Formation energy, maximum atomic spin moment and volume per atom in a set of crystals that contain palladium

The following table gives calculated values for the formation energy, maximum atomic spin moment and volume per atom of 9 crystals that contain palladium. All values come from PBEsol calculations performed in VASP 6.6.1.

| crystal | formation energy (eV/atom) | max. spin moment of an atom (μB) | volume per atom (Å³) |
|---|---|---|---|
| Ni4Pd (C2/m) | 0.0405 | 0.67 | 11.31 |
| CoNi2Pd (P2/m) | 0.0767 | 1.78 | 11.59 |
| Co3Pd (P-3m1) | 0.0897 | 1.92 | 11.59 |
| MnNi2Pd (I-4m2) | -0.0280 | 3.31 | 12.07 |
| FeCoCuPd (Pmmm) | 0.0601 | 2.91 | 12.08 |
| MnNi4Pd2Pt (P4mm) | -0.0417 | 3.30 | 12.35 |
| FePd (CsCl type) | 0.1103 | 3.04 | 13.48 |
| FePd2Pt (Pmmm) | -0.0750 | 3.11 | 14.09 |
| Mn2NiPdSb2 (R3m) | -0.1830 | 3.76 | 17.75 |

A larger maximum atomic spin moment is usually accompanied by a larger volume per atom in this table. Not every crystal fits. MnNi2Pd has a larger maximum atomic spin moment than FePd (3.31 μB against 3.04 μB), but a smaller volume per atom (12.07 Å³ against 13.48 Å³). The extremes of the volume per atom in this set are Mn2NiPdSb2, at 17.75 Å³, and Ni4Pd, at 11.31 Å³, the former being the largest and the latter the smallest.